Calculated values of distance to the site's neighbours and change in volume per atom for point defects in crystals that contain oxygen

For 9 point defects in crystals that contain oxygen I calculated the distance to the site's neighbours and change in volume per atom with CHGNet 0.3.0+D3(BJ), running the calculations in the chgnet package. The results are in the table that follows.

```
crystal     crystal structure                      defect  mean distance to neighbours (Å)  change in volume (%)
MgHfTiO5                 Amm2  In-doped, cell of 48 atoms                             2.16                 0.242
MgTiO3                    R-3  Al-doped, cell of 40 atoms                             1.95                -1.278
Rb2Sn2O3                 R-3m                    12.5% Bi                             2.09                 1.966
Ba4Ta2O9               P6_3/m  Mo-doped, cell of 30 atoms                             1.91                -0.320
In2Si2O7                 C2/m  Bi-doped, cell of 33 atoms                             2.10                 3.741
MgZn3O4                  P3m1                    5.56% Ag                             2.25                 1.412
RbNa2BO3                 Pmmn  Ge-doped, cell of 28 atoms                             1.76                 4.969
AlIn2Cu3O6               C2/m  Zn-doped, cell of 36 atoms                             2.12                -1.915
MgZn2O3                    R3  Sn-doped, cell of 24 atoms                             2.31                 3.393
```

The largest distance to the site's neighbours in the table belongs to Sn-doped MgZn2O3, at 2.31 Å, and the smallest to Ge-doped RbNa2BO3, at 1.76 Å. The distance to the site's neighbours and the change in volume per atom do not appear to be related in any clear way here.

In distance to the site's neighbours, Bi-doped In2Si2O7 and Zn-doped AlIn2Cu3O6 are nearly twins (2.10 Å and 2.12 Å). In change in volume per atom they are not, with 3.741 % for Bi-doped In2Si2O7 and -1.915 % for Zn-doped AlIn2Cu3O6. Of the crystals in the table, 4 contain magnesium. Their mean distance to the site's neighbours is 2.17 Å, while the others average 2.00 Å.